Below are the formation energy, elastic constant C44 and Debye temperature of 6 crystals of space group R3m that contain selenium, all calculated with MACE-MPA-0 in MACE 0.3.16.

| crystal | formation energy (eV/atom) | C44 (GPa) | elastic Debye temperature (K) |
|---|---|---|---|
| Mg4TeSe3 | -1.157 | 14 | 244 |
| Mg4Te2SeS | -1.076 | 13 | 238 |
| Cd7Se2S5 | -0.636 | 12 | 189 |
| CdSnPb2Se4 | -0.514 | 22 | 169 |
| In4CdAs4Se | -0.318 | 16 | 203 |
| Ge2TeSe | -0.159 | 9 | 168 |

Of all the crystals here, Ge2TeSe has the highest formation energy (-0.159 eV/atom) and Mg4TeSe3 the lowest (-1.157 eV/atom). Crystals with a higher Debye temperature mostly have a lower formation energy, though not in every case. Compare In4CdAs4Se with Cd7Se2S5. The Debye temperature of In4CdAs4Se is higher (203 K against 189 K), and still its formation energy of -0.318 eV/atom is higher than that of Cd7Se2S5, which is -0.636 eV/atom.